## Young's modulus and Poisson's ratio of crystals of space group P2_1/c that contain oxygen

Given below are Young's modulus and Poisson's ratio of 6 crystals of space group P2_1/c that contain oxygen, as calculated with PBE using VASP 6.6.1. The mean atomic mass is not a calculated result. It follows from the formula.

```
crystal  Young's modulus (GPa)  mean atomic mass (u)  Poisson's ratio
ZrGeO4                     254                 37.98            0.282
Mg3N2O8                    105                 17.61            0.249
TaPO                       101                 75.97            0.388
HfO2                       255                 70.16            0.292
GeS2O6                      72                 25.86            0.220
HfGeO4                     273                 52.52            0.277
```

- A higher mean atomic mass mostly goes with a higher Poisson's ratio here.
- Compare GeS2O6 (mean atomic mass 25.86 u, Poisson's ratio 0.220) with Mg3N2O8 (mean atomic mass 17.61 u, Poisson's ratio 0.249). GeS2O6 has the higher mean atomic mass, yet the lower Poisson's ratio.
- The Poisson's ratio ranges from 0.220 for GeS2O6 to 0.388 for TaPO.